# Films with (001) faces compared by electron affinity, band gap and ionisation energy

The table below holds calculated values of electron affinity, band gap and ionisation energy for 15 films with (001) faces. All of them come from optB88-vdW runs in SIESTA 5.4.2.

| crystal | crystal structure | film | electron affinity (eV) | band gap (eV) | ionisation energy (eV) |
|---|---|---|---|---|---|
| TlHgSe(001) | – | 7 Å, Tl at the surface | 3.59 | 0.658 | 4.2 |
| SrPb2S3(001) | – | 9 Å, Pb at the surface | 3.44 | 0.954 | 4.4 |
| SrCaPdO3(001) | – | 13 Å, Ca at the surface | 3.13 | 0.508 | 3.6 |
| ZrO2(001) | I4_1/amd | 8.0 Å | 2.81 | 3.117 | 5.9 |
| Sr2PdO3(001) | – | 13 Å, Sr at the surface | 2.46 | 0.252 | 2.7 |
| Rb3B3H8Cl4(001) | – | 10 Å, Cl at the surface | 2.41 | 1.221 | 3.6 |
| KHgSe(001) | – | 7 Å, K at the surface | 2.30 | 1.129 | 3.4 |
| SrCa2S3(001) | – | 9 Å, Ca at the surface | 2.26 | 2.597 | 4.9 |
| SrS(001) | – | 9 Å, Sr at the surface | 1.67 | 2.548 | 4.2 |
| CaCl2(001) | Pnnm | 6.2 Å | 1.64 | 4.839 | 6.5 |
| Ba2SrS3(001) | – | 9 Å, Ba at the surface | 1.15 | 2.062 | 3.2 |
| CsHgSe(001) | – | 7 Å, Cs at the surface | 1.08 | 1.256 | 2.3 |
| Rb3B3H8F4(001) | – | 10 Å, F at the surface | 0.77 | 5.759 | 6.5 |
| RbBH4(001) | – | 10 Å, H at the surface | 0.66 | 5.996 | 6.7 |
| KH(001) | rock salt | 22.4 Å | 0.31 | 3.506 | 3.8 |

Crystals with a higher ionisation energy mostly have a larger band gap as well. TlHgSe(001) breaks the pattern relative to Ba2SrS3(001). Its ionisation energy is higher (4.2 eV against 3.2 eV), and still its band gap is smaller (0.658 eV against 2.062 eV). SrCaPdO3(001) and CsHgSe(001) also break the tendency: SrCaPdO3(001) has the higher ionisation energy (3.6 eV against 2.3 eV), yet its band gap is smaller than that of CsHgSe(001) (0.508 eV against 1.256 eV). CsHgSe(001) shows the lowest ionisation energy, 2.3 eV, and RbBH4(001) the highest, 6.7 eV.